Crystals that contain tin: maximum zone-centre phonon frequency without LO shift, mean nearest-neighbour distance and minimum optical phonon frequency

Each row of the table is one of 15 crystals that contain tin, and the columns give the maximum zone-centre phonon frequency without LO shift, mean nearest-neighbour distance and minimum optical phonon frequency. All values come from calculations with SevenNet-0, run in SevenNet.

```
crystal       structure  max. phonon at Γ, no LO shift (cm⁻¹)  mean nearest-neighbour distance (Å)  min. optical phonon at Γ (cm⁻¹)
Si7Ge4Sn             Cm                                   394                                 2.41                            66.87
BaHf2SnO6          Pmm2                                   653                                 2.17                            47.59
TiSnPb2O6          I4/m                                   733                                 2.13                           -67.26
HfGe2SnO8          Cmmm                                   779                                 1.95                            97.67
InCuSn2O6          Amm2                                   745                                 2.02                           -86.10
TiSnH6            Fm-3m                                  2126                                 1.79                          -147.47
Mg2SnF6           P-62m                                   413                                 2.07                            84.46
MgSnTeSe           Ima2                                   272                                 2.78                           -50.21
ScNbSn2O6        P4/mmm                                   709                                 2.16                          -244.42
V6GeSn             Pm-3                                   224                                 2.40                           105.34
Co3Ni5Mo4Sn4      P-43m                                   209                                 2.65                           -71.94
Fe2SnPbO6        P4/mmm                                   545                                 2.09                          -172.79
La2FeMoSn2        P-4m2                                   182                                 2.89                           -43.09
ZnSnO3              R32                                   617                                 2.06                            80.47
SiSn               R-3m                                   405                                 2.48                            62.97
```

Of all crystals in the table, La2FeMoSn2 has the largest mean nearest-neighbour distance (2.89 Å) and TiSnH6 the smallest (1.79 Å). In most cases, a crystal whose maximum zone-centre phonon frequency without LO shift is higher has a mean nearest-neighbour distance that is smaller, although there are exceptions. Not every pair follows the trend. BaHf2SnO6, whose maximum zone-centre phonon frequency without LO shift is higher than that of Mg2SnF6 (653 cm⁻¹ versus 413 cm⁻¹), has a mean nearest-neighbour distance of 2.17 Å, which is larger than the 2.07 Å found for Mg2SnF6. Some entries in the phonon frequency column are negative. These stand for imaginary frequencies, and they show that the structure, as given, is not stable.